**Films that contain silicon and their calculated density of states near the Fermi level and work function**

What follows is a table of 9 films that contain silicon together with their density of states near the Fermi level and work function, each value calculated with SCAN in GPAW. Structural relaxation was carried out earlier with PBE, and the relaxed structures served as input for these calculations.

\begin{tabular}{lrrrr}
\hline
crystal & crystal structure & film & DOS within 0.2 eV of the Fermi level (states/eV per atom) & work function (eV) \\
\hline
Zr3Pt2Si5(010) & – & 10 Å, Pt at the surface & 0.433 & 5.184 \\
Ta5Si2As3(100) & – & 9 Å, Si at the surface & 0.621 & 4.718 \\
TiTaSi2(100) & – & 7 Å, Ti at the surface & 0.648 & 4.147 \\
TiSi(010) & – & 8 Å, Ti at the surface & 0.745 & 3.603 \\
TiTa2NbSi4(100) & – & 7 Å, Nb at the surface & 0.677 & 4.146 \\
RhSi(010) & P2\_1/c & 6.9 Å & 0.294 & 4.693 \\
BaSi(001) & Cmcm & 8.3 Å & 0.914 & 2.558 \\
HfSi(001) & Pnma & 10.5 Å & 0.568 & 4.119 \\
NbSi2(0001) & – & 13 Å, Nb at the surface & 0.635 & 4.118 \\
\hline
\end{tabular}

For most pairs of crystals in the table, the one whose work function is larger has the lower density of states near the Fermi level. The comparison between TiTaSi2(100) and HfSi(001) departs from this pattern, since TiTaSi2(100) has the larger work function, 4.147 eV against 4.119 eV, while its density of states near the Fermi level is higher, 0.648 states/eV per atom against 0.568 states/eV per atom. A similar work function, 4.718 eV for Ta5Si2As3(100) and 4.693 eV for RhSi(010), does not lead to a similar density of states near the Fermi level here: the values are 0.621 states/eV per atom and 0.294 states/eV per atom.